### Band gap and volume per atom for crystals of space group Cm that contain phosphorus

The table below gives calculated band gap and volume per atom for 8 crystals of space group Cm that contain phosphorus, obtained with WC as implemented in SIESTA. Mean atomic mass depends only on the formula, so it is listed as given rather than computed.

```
crystal	band gap (eV)	volume per atom (Å³)	mean atomic mass (u)
Al2GaIn2P5	1.464	22.60	50.82
Al3Ga3As2P4	1.306	21.43	46.99
Ga2AsP	0.909	21.81	61.34
AlGa7As5P3	0.873	22.18	61.41
Ga5InAs5P	0.296	23.63	72.42
GaInSbP	0.000	27.36	84.32
Ga2In2SbAsP2	0.000	26.03	78.46
GaIn5Sb2As3P	0.000	29.21	95.26
```

Of the crystals listed, Al3Ga3As2P4 has the smallest volume per atom (21.43 Å³) and GaIn5Sb2As3P the largest (29.21 Å³). On the whole, volume per atom and mean atomic mass rise together: where the volume per atom is larger, the mean atomic mass tends to be higher as well. One counter-example is Al2GaIn2P5, whose volume per atom of 22.60 Å³ is larger than the 21.81 Å³ of Ga2AsP. Even so, its mean atomic mass is lower, at 50.82 u compared with 61.34 u. The 3 crystals that contain antimony have a mean volume per atom of 27.53 Å³. For the remaining entries the mean is 22.33 Å³.